Tabulated densities of crystals of two elements

Listed below are 15 crystals of two elements together with their densities, as calculated with BLYP+D4 using VASP. The mean atomic mass requires no calculation, since it is determined by the formula alone.

<table>
<tr><th>crystal</th><th>mean atomic mass (u)</th><th>density (g/cm³)</th></tr>
<tr><td>MnO2 (P-3m1)</td><td>28.98</td><td>4.61</td></tr>
<tr><td>ZrB2 (P6/mmm)</td><td>37.61</td><td>6.18</td></tr>
<tr><td>GaN (zinc blende)</td><td>41.87</td><td>6.06</td></tr>
<tr><td>CdF2 (fluorite)</td><td>50.14</td><td>6.08</td></tr>
<tr><td>Mg3Sb2 (P-3m1)</td><td>63.29</td><td>4.09</td></tr>
<tr><td>MnAs (NiAs type)</td><td>64.93</td><td>6.92</td></tr>
<tr><td>GaAs (wurtzite)</td><td>72.32</td><td>5.22</td></tr>
<tr><td>TaS2 (CdI2 type)</td><td>81.69</td><td>6.96</td></tr>
<tr><td>MnSb (NiAs type)</td><td>88.35</td><td>7.45</td></tr>
<tr><td>InSe (P-6m2)</td><td>96.90</td><td>5.40</td></tr>
<tr><td>AlHg (zinc blende)</td><td>113.79</td><td>6.66</td></tr>
<tr><td>MoTe2 (P6_3/mmc)</td><td>117.05</td><td>7.69</td></tr>
<tr><td>PbS (Cmcm)</td><td>119.63</td><td>6.98</td></tr>
<tr><td>FePt (P4/mmm)</td><td>125.46</td><td>14.87</td></tr>
<tr><td>Bi2Se3 (R-3m)</td><td>130.97</td><td>7.55</td></tr>
</table>

The density and the mean atomic mass tend to rise together: where the density is higher, the mean atomic mass is mostly higher too. One counterexample is ZrB2, whose density of 6.18 g/cm³ is higher than that of GaAs (5.22 g/cm³). Its mean atomic mass of 37.61 u is nevertheless lower than the 72.32 u found for GaAs. GaAs is less dense than ZrB2 even though its atoms are heavier. The reason is that they occupy more room, 22.99 Å³ per atom against 10.10 Å³ for ZrB2. Of all entries, FePt shows the highest density and Mg3Sb2 the lowest, with values of 14.87 g/cm³ and 4.09 g/cm³. MnSb and Bi2Se3 differ little in density (7.45 g/cm³ and 7.55 g/cm³) but markedly in mean atomic mass (88.35 u and 130.97 u).